## On the density, formation energy and mean nearest-neighbour distance of crystals of space group Imm2 that contain phosphorus

In this section we turn to 12 crystals of space group Imm2 that contain phosphorus, whose density, formation energy and mean nearest-neighbour distance were calculated with PET-OMAD-S using UPET and are set out in the table below. Of the quantities in the table, only the mean atomic mass is not a calculated result, being given by the formula of each crystal.

```
crystal	density (g/cm³)	formation energy (eV/atom)	mean nearest-neighbour distance (Å)	mean atomic mass (u)
InB2PN2	3.30	-0.51	1.6488	33
Ga3PN2	5.36	-0.39	2.0182	45
InB2P3	4.22	-0.14	2.0697	38
Al2GaAsP2	3.41	-0.47	2.3756	43
In3AsPN	5.71	0.00	2.3974	77
Al2InAs2P	4.10	-0.38	2.4238	58
NbVAsP	6.87	-0.83	2.4405	62
AlIn4P5	4.38	-0.27	2.4719	64
Al3Sb2P	3.81	-0.24	2.4727	59
Nb6AsP5	6.88	-1.04	2.5232	66
Ta2AsP	11.94	-0.81	2.5341	117
GaIn4Sb4P	5.57	-0.08	2.6618	105
```

- If one sets the formation energy against the density, no consistent pattern emerges for these crystals.
- A mean formation energy of −0.23 eV/atom is found for the 6 crystals that contain indium, and of −0.63 eV/atom for the rest.
- The highest formation energy in the table belongs to In3AsPN and the lowest to Nb6AsP5, the two values being 0.00 eV/atom and −1.04 eV/atom.

The calculations leave open whether all of the crystals considered can be made, and a number of them exist only on paper.